Films with (010) faces that contain phosphorus compared by mean nearest-neighbour distance, minimum direct gap, electron affinity and ionisation energy

Calculations with r2SCAN in VASP gave the mean nearest-neighbour distance, minimum direct gap, electron affinity and ionisation energy of the 7 films with (010) faces that contain phosphorus in this table.

```
crystal         crystal structure    film  mean nearest-neighbour distance (Å)  minimum direct gap (eV)  electron affinity (eV)  ionisation energy (eV)
Al3AsPN(010)                 Imm2   7.4 Å                               2.1131                      1.1                   3.793                   4.900
CdP2(010)                  Pna2_1   5.5 Å                               2.3213                      1.2                   3.412                   4.517
GaIn2P3(010)                 Imm2   6.1 Å                               2.4461                      1.3                   4.316                   5.228
AlIn2AsP2(010)                 Cm  10.3 Å                               2.4313                      1.7                   4.090                   5.472
AlGa3As3P(010)                 Cm   7.9 Å                               2.3859                      1.8                   4.022                   5.419
AlGaInP3(010)                  Cm   7.9 Å                               2.3665                      1.9                   4.014                   5.714
Al4As3P(010)                   Cm   4.0 Å                               2.3416                      2.6                   3.607                   6.009
```

At 2.6 eV, the minimum direct gap of Al4As3P(010) is the largest. At 1.1 eV, that of Al3AsPN(010) is the smallest. Where the minimum direct gap is larger, the ionisation energy tends to be higher as well. Compare CdP2(010) and Al3AsPN(010): CdP2(010) has the larger minimum direct gap (1.2 eV, 1.1 eV), but the lower ionisation energy (4.517 eV, 4.900 eV).